### Density and formation energy of crystals of four elements

The table lists density and formation energy for 10 crystals of four elements, all computed with PET-OMat-S in UPET.

```
crystal      structure  density (g/cm³)  formation energy (eV/atom)
Hf3CoNi2P3        Amm2            10.65                      -1.012
PtIrRuMo3         Amm2            14.27                      -0.132
AlGa3As3P           Pm             4.44                      -0.387
Li4Mn4As3P        P4mm             4.78                      -0.526
Ni4Pt3IrSi8         Pm             9.35                      -0.567
Mg2Hg2TeSe3        R3m             5.53                      -0.632
TiNiW2Ge8           Pm             8.95                      -0.041
LaCoCuGe2        I-4m2             7.55                      -0.520
Al3CuAs2Te2      P-4m2             4.45                      -0.402
Pd2RuMo3Si3       P3m1             7.56                       0.057
```

At 0.057 eV/atom, the formation energy of Pd2RuMo3Si3 is the highest here. The formation energy of Hf3CoNi2P3, -1.012 eV/atom, is the lowest. There is no clear relation between the density and the formation energy in this table. Mean formation energy: -0.642 eV/atom for the 3 crystals that contain phosphorus, -0.320 eV/atom for the others. With almost equal density (7.55 g/cm³ and 7.56 g/cm³), LaCoCuGe2 and Pd2RuMo3Si3 still differ clearly in formation energy (-0.520 eV/atom and 0.057 eV/atom).

Not all of these crystals are known to be makeable, and some exist only as calculations. These results don't settle that.